This table collects our PET-OMAD-S results for the elastic constant C44 and elastic constant C12 of 10 crystals of four elements. We run all calculations in UPET.

| crystal | structure | C44 (GPa) | C12 (GPa) |
|---|---|---|---|
| CsSnBrCl2 | P4/mmm | 4.21 | 9.53 |
| Li4HgRh2Si | R3m | 18.52 | 70.40 |
| GaIn3Cd2O8 | R-3m | 38.66 | 130.64 |
| KLiCu2Te2 | P-3m1 | 6.99 | 30.52 |
| SrZnAsF | P4/nmm | 32.65 | 25.77 |
| Zr2Nb2VN5 | R3m | 178.40 | 171.36 |
| Al6SbAs4P | P3m1 | 28.56 | 48.94 |
| MgHg3Te2S2 | P3m1 | 12.54 | 39.65 |
| Mg3Zn4Se5S2 | R3m | 15.99 | 42.02 |
| TaAlSiC | R3m | 77.41 | 117.34 |

The elastic constant C12 ranges from 9.53 GPa for CsSnBrCl2 to 171.36 GPa for Zr2Nb2VN5. As a tendency, the table pairs a higher elastic constant C44 with a higher elastic constant C12. SrZnAsF and Mg3Zn4Se5S2 go against this tendency. The elastic constant C44 of SrZnAsF is higher (32.65 GPa against 15.99 GPa), yet its elastic constant C12 is lower (25.77 GPa against 42.02 GPa).